Crystals of space group Amm2: density, mean nearest-neighbour distance and minimum direct gap

Listed below are 10 crystals of space group Amm2 with their density, mean nearest-neighbour distance and minimum direct gap, as obtained from PBE calculations in Quantum ESPRESSO. The mean atomic mass derives from the composition alone and was not part of the calculations.

```
crystal     mean atomic mass (u)  density (g/cm³)  mean nearest-neighbour distance (Å)  minimum direct gap (eV)
Li2NbBiO6                   41.2            4.443                                 1.94                      0.4
SrTi2SnO6                   39.8            4.770                                 1.98                      1.9
NaLiTa2O6                   48.8            6.426                                 1.99                      2.9
BaCaTi2O6                   36.9            4.837                                 2.02                      2.7
Sr2ZrTiO6                   41.0            4.991                                 2.07                      3.3
Ba2TiPbO6                   62.6            6.853                                 2.14                      1.2
TaNbTl6O8                  101.8            7.923                                 2.21                      1.2
Al4AsP3                     34.5            2.663                                 2.40                      1.5
NaLaTi2S6                   45.0            3.400                                 2.43                      0.7
Zr2HfTiSe8                  86.7            4.859                                 2.58                      0.6
```

Crystals with a higher mean atomic mass tend to have a higher density. An exception is NaLaTi2S6: its mean atomic mass is higher than that of BaCaTi2O6 (45.0 u against 36.9 u), but its density is lower (3.400 g/cm³ against 4.837 g/cm³).

The lower density of NaLaTi2S6, despite its heavier atoms, follows from the space they occupy. The volume per atom is 21.98 Å³, compared with 12.67 Å³ for BaCaTi2O6. Of all entries, TaNbTl6O8 has the highest density, 7.923 g/cm³, and Al4AsP3 the lowest density, 2.663 g/cm³. Splitting the table into the 7 crystals that contain oxygen and the rest gives a mean density of 5.749 g/cm³ for the first group and 3.641 g/cm³ for the second.

The densities given here are likely slightly low, since PBE usually gives slightly larger volumes than measured. Calculations of this kind do not show whether all of these crystals can be made. Some exist only on paper.